Minimum optical phonon frequency, volume per atom and band gap of crystals that contain sodium

Each row of the table belongs to one of 6 crystals that contain sodium and shows its minimum optical phonon frequency, volume per atom and band gap, as the unnamed code calculates them with PBEsol+D4.

\begin{tabular}{lrrr}
\hline
crystal & min. optical phonon at Γ (cm⁻¹) & volume per atom (Å³) & band gap (eV) \\
\hline
Na3As (P6\_3/mmc) & 60.7 & 24.38 & 0.155 \\
KNa2AgO2 (I4mm) & 86.8 & 17.91 & 1.831 \\
Na3Sb (P6\_3/mmc) & 45.0 & 28.45 & 0.464 \\
Na3Bi (P6\_3/mmc) & 33.3 & 30.12 & 0.000 \\
KNa2LiO2 (I4mm) & 50.6 & 16.06 & 1.755 \\
KNa2AuO2 (I4mm) & 98.7 & 17.86 & 2.001 \\
\hline
\end{tabular}

In most cases, a crystal with a larger band gap also shows a higher minimum optical phonon frequency. The tendency does not hold for Na3Sb and Na3As. Although Na3Sb has a larger band gap (0.464 eV against 0.155 eV), its minimum optical phonon frequency is lower than that of Na3As (45.0 cm⁻¹ against 60.7 cm⁻¹). Compared with measurements, band gaps from PBEsol+D4 usually come out smaller.